# Properties of crystals of space group P4/mmm that contain oxygen: band gaps

Listed here are 12 crystals of space group P4/mmm that contain oxygen with their band gaps. The values were calculated with LDA, using FLEUR. All structures used here had first been relaxed with PBEsol. Mean atomic masses are derived from the formulae, not from the calculations.

```
crystal    band gap (eV)  mean atomic mass (u)
BaTi2SnO6            1.4                  44.8
Sr2ZrHfO6            3.4                  54.1
HfTiGe2O6            1.2                  46.8
HfTiSn2O6            1.1                  56.0
La2YAlO6             1.7                  49.0
SrPbO2               0.2                  81.7
BaTiAl2O6            0.4                  33.5
Eu2TiSnO6            0.0                  56.6
Ba2ZrHfO6            3.3                  64.0
HfTiPb2O6            1.6                  73.7
SrCrO2               0.0                  42.9
BaZrSeO2             1.6                  67.9
```

For HfTiGe2O6 1.2 eV, HfTiSn2O6 1.1 eV, HfTiPb2O6 1.6 eV, where one element moves down its group, the band gap shows no consistent trend. Within this set, knowing the band gap of a crystal says little about its mean atomic mass. Among the entries, 3 crystals contain zirconium. Their mean band gap is 2.8 eV, while that of the others is 0.8 eV. Such calculations leave open whether each of these crystals can be made, and some of them exist only on paper.